Calculated defect formation energy and density of states near the Fermi level of point defects in crystals that contain germanium

These are my LDA results from GPAW 26.7.0 for 11 point defects in crystals that contain germanium, listing the defect formation energy and density of states near the Fermi level of each.

| crystal | crystal structure | defect | defect formation energy (eV) | DOS within 0.4 eV of the Fermi level (states/eV per atom) |
|---|---|---|---|---|
| WMoSi3Ge | P4mm | Si-on-W antisite, cell of 24 atoms | 4.59 | 0.284 |
| Pt6SiGe2 | P-62m | Ge vacancy, cell of 26 atoms | 2.73 | 0.383 |
| W2MoSi5Ge | Fmm2 | Si vacancy (next to 3 Ge, 3 Mo, 2 Si and 2 W), cell of 26 atoms | 2.55 | 0.351 |
| Mo3Ge | Pm-3n | Ge vacancy, cell of 31 atoms | 2.26 | 0.494 |
| Si3Ge4Sn | P3m1 | Sn interstitial, cell of 33 atoms | 1.71 | 0.150 |
| Si2Ge5C | P3m1 | Si vacancy (next to 4 Ge), −0.5% biaxial strain in the (0001) plane, cell of 31 atoms | 1.56 | 0.210 |
| TiGe2 | Fddd | Ge vacancy, cell of 35 atoms | 1.19 | 0.462 |
| Ge3Sn | P3m1 | Ge vacancy (next to 4 Ge), cell of 35 atoms | 1.12 | 0.205 |
| Si3Ge2C | P3m1 | Ge-on-Si antisite (next to 3 C and 1 Ge), cell of 24 atoms | -0.01 | 0.138 |
| Ge3C | P3m1 | Ge vacancy (next to 1 C), cell of 35 atoms | -0.64 | 0.167 |
| Si4Ge3C | P-43m | Ge-on-C antisite, cell of 32 atoms | -1.54 | 0.069 |

As a rough trend, the entries with a higher density of states near the Fermi level also have a higher defect formation energy. One case that doesn't fit is the Ge vacancy in Mo3Ge compared with the Si-on-W antisite in WMoSi3Ge. The density of states near the Fermi level of the Ge vacancy in Mo3Ge is 0.494 states/eV per atom and that of the Si-on-W antisite in WMoSi3Ge is 0.284 states/eV per atom, but the defect formation energy of the Ge vacancy in Mo3Ge (2.26 eV) is lower than the 4.59 eV of the Si-on-W antisite in WMoSi3Ge. Likewise, the Ge vacancy in TiGe2 has a higher density of states near the Fermi level than the Si vacancy in W2MoSi5Ge (0.462 states/eV per atom compared with 0.351 states/eV per atom), and still its defect formation energy is lower, at 1.19 eV compared with 2.55 eV.

The defects are neutral, and their energies refer to atoms exchanged with the pure elements.